Crystals of space group Immm that contain oxygen: mean nearest-neighbour distance and density

To get a feel for how such data can be read, we start from a table of 8 crystals of space group Immm that contain oxygen. Their mean nearest-neighbour distance and density were calculated with optB88-vdW in SIESTA 5.4.2. The values of mean atomic mass are not outcomes of the calculations but follow from the formula of each crystal.

| crystal | mean nearest-neighbour distance (Å) | mean atomic mass (u) | density (g/cm³) |
|---|---|---|---|
| K2Sr3La2O7 | 2.435 | 52.2 | 4.671 |
| Mg2CdO3 | 2.142 | 34.8 | 5.204 |
| TiNbV2O8 | 1.964 | 30.9 | 4.784 |
| Ca2CuO3 | 2.065 | 31.9 | 4.174 |
| TiNbMo2O8 | 1.991 | 38.4 | 5.634 |
| TiTa2NbO8 | 2.026 | 52.6 | 7.468 |
| Ti2TaNbO8 | 2.004 | 41.5 | 6.082 |
| Ag2PdO2 | 2.164 | 70.8 | 8.373 |

The density and the mean atomic mass generally go up together here: where the density is higher, the mean atomic mass is usually higher too. The comparison of Mg2CdO3 with K2Sr3La2O7 goes against the trend. Although Mg2CdO3 has the higher density of the two, 5.204 g/cm³ rather than 4.671 g/cm³, its mean atomic mass is lower: 34.8 u against 52.2 u. Why is K2Sr3La2O7 less dense than Mg2CdO3 even though its atoms are heavier? Density is the mean atomic mass divided by the volume per atom, and each atom of K2Sr3La2O7 occupies 18.6 Å³, against 11.1 Å³ in Mg2CdO3. The larger volume per atom accounts for the lower density. Of all the crystals listed, Ag2PdO2 has the highest density (8.373 g/cm³) and Ca2CuO3 the lowest (4.174 g/cm³).

We should add that calculations alone do not show whether all of these crystals can be made. Several of them are so far purely theoretical.